Computed values of band gap, ionisation energy and electron affinity for films with (110) faces that contain selenium

For 15 films with (110) faces that contain selenium, the table gives the band gap, ionisation energy and electron affinity as calculated with HSE06@PBE in GPAW. The structures entering these calculations are those obtained earlier by relaxation with r2SCAN.

| crystal | crystal structure | film | band gap (eV) | ionisation energy (eV) | electron affinity (eV) |
|---|---|---|---|---|---|
| Sr2SeS(110) | P4/mmm | 15.5 Å | 3.4 | 5.222 | 1.8 |
| Li2Se(110) | antifluorite | 4.3 Å | 4.0 | 5.818 | 1.8 |
| NaLuSeS(110) | I4_1md | 11.9 Å | 3.2 | 5.556 | 2.4 |
| Na2Se(110) | antifluorite | 19.3 Å | 2.8 | 5.263 | 2.4 |
| CsYHgSe3(110) | Cmcm | 4.1 Å | 2.8 | 5.425 | 2.6 |
| Mg2SeS(110) | P4/mmm | 13.3 Å | 3.2 | 6.023 | 2.8 |
| Pb2SeS(110) | P4/mmm | 12.0 Å | 1.7 | 4.782 | 3.1 |
| SrMgSe2(110) | P4/mmm | 14.8 Å | 1.8 | 5.029 | 3.2 |
| PbSe(110) | rock salt | 8.6 Å | 1.7 | 5.058 | 3.4 |
| BeSe(110) | zinc blende | 9.2 Å | 3.1 | 6.500 | 3.4 |
| ZnSe(110) | zinc blende | 10.0 Å | 2.8 | 6.340 | 3.6 |
| Pb2TeSe(110) | P4mm | 9.5 Å | 1.0 | 4.840 | 3.8 |
| GaAgSe2(110) | I-42d | 6.3 Å | 2.4 | 6.391 | 3.9 |
| ZrSeS(110) | Imma | 5.3 Å | 2.2 | 6.291 | 4.1 |
| CdSe(110) | zinc blende | 8.7 Å | 2.1 | 6.276 | 4.2 |

On the whole, a larger band gap goes with a smaller electron affinity. GaAgSe2(110) and Pb2SeS(110) go against this tendency: GaAgSe2(110) has the larger band gap of the two (2.4 eV against 1.7 eV), yet its electron affinity, 3.9 eV, is larger than that of Pb2SeS(110), 3.1 eV. A mean band gap of 1.5 eV is found for the 3 crystals that contain lead, compared with 2.8 eV for the rest. With 4.0 eV, Li2Se(110) has the largest band gap of all, while the band gap of Pb2TeSe(110), 1.0 eV, is the smallest in the table.